Calculations with PBE in VASP supply the Poisson's ratio, volume per atom, transverse speed of sound and longitudinal speed of sound of the 9 crystals that contain cadmium gathered in the following table.

```
crystal             Poisson's ratio  volume per atom (Å³)  transverse speed of sound (km/s)  longitudinal speed of sound (km/s)
SrCdF4 (P4/mmm)                0.38                15.262                               2.0                               4.604
Na2CdSi (F-43m)                0.30                21.157                               2.0                               3.787
Li4ZnCdCl8 (F-43m)             0.33                21.339                               2.0                               4.085
Zn2CdHgS4 (P-42m)              0.33                23.154                               2.1                               4.217
Zn2Cd2SeS3 (P3m1)              0.33                23.961                               2.2                               4.322
ZnCdSe2 (P-4m2)                0.32                26.562                               1.9                               3.822
CdHg2S3 (P3m1)                 0.36                26.718                               1.6                               3.391
ZnCdHgSe3 (P3m1)               0.34                28.041                               1.7                               3.361
Mg2CdHgTe3S (Pmm2)             0.33                32.556                               1.7                               3.327
```

As a rule, the volume per atom tends to be smaller where the longitudinal speed of sound is higher. An exception appears with Zn2Cd2SeS3 and Na2CdSi. Although Zn2Cd2SeS3 has the higher longitudinal speed of sound (4.322 km/s against 3.787 km/s), its volume per atom of 23.961 Å³ is larger than the 21.157 Å³ of Na2CdSi.